This table records the calculated volume per atom and band gap for 18 crystals of space group P-4m2 that contain chlorine. All calculations were done with PBE in VASP. We expected PBE to overestimate the volumes slightly, and therefore to give densities slightly below measured values. We did not determine whether every crystal in the list can be made. Some of them exist only on paper, and calculations of this kind do not decide the question.

```
crystal	volume per atom (Å³)	band gap (eV)
CsK3Ta2Cl12	29.72	0.00
Cs3KTa2Cl12	32.10	0.00
Fe2PCl	15.13	0.00
Co2PCl	14.88	0.00
Ni2PCl	15.92	0.00
Zn2PCl	25.80	0.20
Cs2Cd2I3Cl3	37.48	0.31
CuAgCl2	23.44	0.33
Rb2Cd2I3Cl3	36.67	0.35
Cs2Sn2I3Cl3	43.48	0.76
Cs2Ge2I3Cl3	37.64	0.77
K2Cd2I3Cl3	38.68	1.08
Cs2Pb2I3Cl3	45.50	1.89
Cs2Pb2Br3Cl3	40.68	1.97
Cs3RbPt2Cl12	32.03	1.99
Na2Pb2I3Cl3	42.71	2.00
Cs2Sr2Br3Cl3	40.71	4.50
CsK3Li2La2Cl12	30.56	4.61
```

The band gap decreased step by step along K2Cd2I3Cl3 1.08 eV, Rb2Cd2I3Cl3 0.35 eV, Cs2Cd2I3Cl3 0.31 eV, where only one element changed, going down its group. Across the table, the volume per atom was generally larger for crystals whose band gap was larger.

Comparing CsK3Li2La2Cl12 with Cs2Sn2I3Cl3 went against the tendency: the band gap of CsK3Li2La2Cl12 was larger (4.61 eV against 0.76 eV), yet its volume per atom was smaller (30.56 Å³ against 43.48 Å³). Another exception was found for CuAgCl2 and Cs3KTa2Cl12. Although the band gap of CuAgCl2 was larger (0.33 eV, compared with 0.00 eV for Cs3KTa2Cl12), its volume per atom of 23.44 Å³ was smaller than the 32.10 Å³ of Cs3KTa2Cl12. Splitting the table gave a mean band gap of 0.05 eV for the 4 crystals that contain phosphorus and of 1.47 eV for the rest.